### Ionisation energy and minimum direct gap of films with (11-20) faces

The following table collects the ionisation energy and minimum direct gap for 10 films with (11-20) faces. Every entry comes from a calculation with r2SCAN in VASP 6.6.1.

| crystal | crystal structure | film | ionisation energy (eV) | minimum direct gap (eV) |
|---|---|---|---|---|
| Al2O3(11-20) | R3m | 9.1 Å | 6.96 | 4.3 |
| CdZnS2(11-20) | R3m | 11.8 Å | 6.24 | 2.3 |
| GaBP2(11-20) | R3m | 3.5 Å | 5.87 | 1.8 |
| ZnCdO2(11-20) | P3m1 | 8.4 Å | 5.79 | 1.1 |
| Al2In2P3N(11-20) | P3m1 | 9.6 Å | 5.45 | 1.1 |
| ZnHg4Te5(11-20) | R3m | 9.1 Å | 5.21 | 1.1 |
| GeTe(11-20) | R3m | 6.3 Å | 5.10 | 0.9 |
| MgSiN2(11-20) | R-3m | 5.7 Å | 4.83 | 2.7 |
| GeSn4Te4Se(11-20) | R3m | 6.5 Å | 4.80 | 0.8 |
| ZnMoN2(11-20) | P6_3/mmc | 4.3 Å | 4.36 | 0.5 |

- The highest ionisation energy in the table belongs to Al2O3(11-20) (6.96 eV). The lowest belongs to ZnMoN2(11-20) (4.36 eV).
- In most rows, the minimum direct gap is larger when the ionisation energy is higher. This is a tendency rather than a strict rule.
- A departure from this is found for ZnCdO2(11-20) and MgSiN2(11-20). Although the ionisation energy of ZnCdO2(11-20) is higher (5.79 eV versus 4.83 eV), its minimum direct gap is smaller (1.1 eV versus 2.7 eV).